Crystals that contain iron: maximum atomic spin moment and shear modulus

This covers 19 crystals that contain iron. The maximum atomic spin moment and shear modulus in the table were all obtained from PBE calculations in VASP 6.6.1.

```json
[
  {"crystal": "Fe3Si (Fm-3m)", "max. spin moment of an atom (μB)": 2.5, "shear modulus (GPa)": 95.35},
  {"crystal": "Mn6FePd (Pm-3)", "max. spin moment of an atom (μB)": 1.2, "shear modulus (GPa)": 77.43},
  {"crystal": "FeNi2Si (Heusler)", "max. spin moment of an atom (μB)": 2.7, "shear modulus (GPa)": 27.85},
  {"crystal": "Fe3Co (Fm-3m)", "max. spin moment of an atom (μB)": 2.6, "shear modulus (GPa)": 94.63},
  {"crystal": "Fe3HgC (Pm-3m)", "max. spin moment of an atom (μB)": 2.2, "shear modulus (GPa)": 52.31},
  {"crystal": "Fe2Ni9Pt (P-3m1)", "max. spin moment of an atom (μB)": 2.9, "shear modulus (GPa)": 90.93},
  {"crystal": "FeNi2Pt (Pmmm)", "max. spin moment of an atom (μB)": 2.9, "shear modulus (GPa)": 75.81},
  {"crystal": "Fe3Sn (Cu3Au type)", "max. spin moment of an atom (μB)": 2.4, "shear modulus (GPa)": 59.23},
  {"crystal": "FeRu2Pb (Heusler)", "max. spin moment of an atom (μB)": 3.1, "shear modulus (GPa)": 69.24},
  {"crystal": "GaFe3C (Pm-3m)", "max. spin moment of an atom (μB)": 1.2, "shear modulus (GPa)": 95.81},
  {"crystal": "FeRu (CsCl type)", "max. spin moment of an atom (μB)": 2.5, "shear modulus (GPa)": 93.96},
  {"crystal": "FeCoF4 (Cmmm)", "max. spin moment of an atom (μB)": 3.7, "shear modulus (GPa)": 32.17},
  {"crystal": "GaFe2Co (P4/mmm)", "max. spin moment of an atom (μB)": 2.5, "shear modulus (GPa)": 61.26},
  {"crystal": "FeCo3 (Fm-3m)", "max. spin moment of an atom (μB)": 2.6, "shear modulus (GPa)": 69.70},
  {"crystal": "AlFe2W (Heusler)", "max. spin moment of an atom (μB)": 0.5, "shear modulus (GPa)": 64.08},
  {"crystal": "FeNiPdPt (Pmmm)", "max. spin moment of an atom (μB)": 3.2, "shear modulus (GPa)": 81.50},
  {"crystal": "Fe4Co3Ni (Im-3m)", "max. spin moment of an atom (μB)": 2.7, "shear modulus (GPa)": 60.50},
  {"crystal": "FeCoNiPt (Pmmm)", "max. spin moment of an atom (μB)": 2.9, "shear modulus (GPa)": 102.12},
  {"crystal": "Fe3Pd2Pt (P4/mmm)", "max. spin moment of an atom (μB)": 3.0, "shear modulus (GPa)": 82.39}
]
```

FeCoNiPt has the highest shear modulus in the table (102.12 GPa), and FeNi2Si has the lowest shear modulus (27.85 GPa). Comparing the maximum atomic spin moment with the shear modulus across the table, there is no clear pattern.